The volume per atom, density and formation energy shown here were calculated for 16 crystals that contain cadmium with SIESTA at the LDA level. As LDA usually gives volumes a little below measured values, the densities are expected to be slightly too high.

\begin{tabular}{lrrrr}
\hline
crystal & structure & volume per atom (Å³) & density (g/cm³) & formation energy (eV/atom) \\
\hline
CdSiO3 & R-3 & 10.1 & 6.191 & -2.50 \\
Sc2Cd3O6 & R3m & 13.7 & 5.753 & -2.53 \\
CdNiPt2 & C2/m & 14.3 & 16.261 & -0.13 \\
ScTaCd2As2 & F222 & 18.1 & 9.205 & -0.15 \\
Cd3Pd3Sb2 & Pm & 18.7 & 9.992 & -0.24 \\
Cs2CdPbF6 & Fm-3m & 18.9 & 6.147 & -2.79 \\
CdZnS2 & F-43m & 21.5 & 4.681 & -0.77 \\
Na2Cd2TeC & Pmm2 & 23.3 & 4.876 & 0.26 \\
Zn2Cd4TeS5 & C2 & 23.6 & 5.093 & -0.65 \\
CdS & zinc blende & 24.1 & 4.981 & -0.69 \\
CdPb5Se2S4 & Amm2 & 24.9 & 7.987 & -0.54 \\
Cd2SeS & Cm & 25.9 & 5.378 & -0.61 \\
ZnCdHg2Te2S2 & P3m1 & 27.5 & 6.786 & -0.32 \\
Cd6TeSe5 & P3m1 & 27.8 & 5.955 & -0.41 \\
Cd2Pb2TeSeS2 & Amm2 & 30.0 & 6.291 & -0.41 \\
HgCdTe2 & Pmc2\_1 & 33.5 & 7.037 & -0.19 \\
\hline
\end{tabular}

- The largest volume per atom belongs to HgCdTe2 with 33.5 Å³, the smallest volume per atom to CdSiO3 with 10.1 Å³.
- Compared crystal by crystal, formation energy and volume per atom follow no recognizable pattern.
- Splitting the table by whether the crystals contain tellurium gives a mean volume per atom of 27.6 Å³ for those 6 and 19.0 Å³ for the others.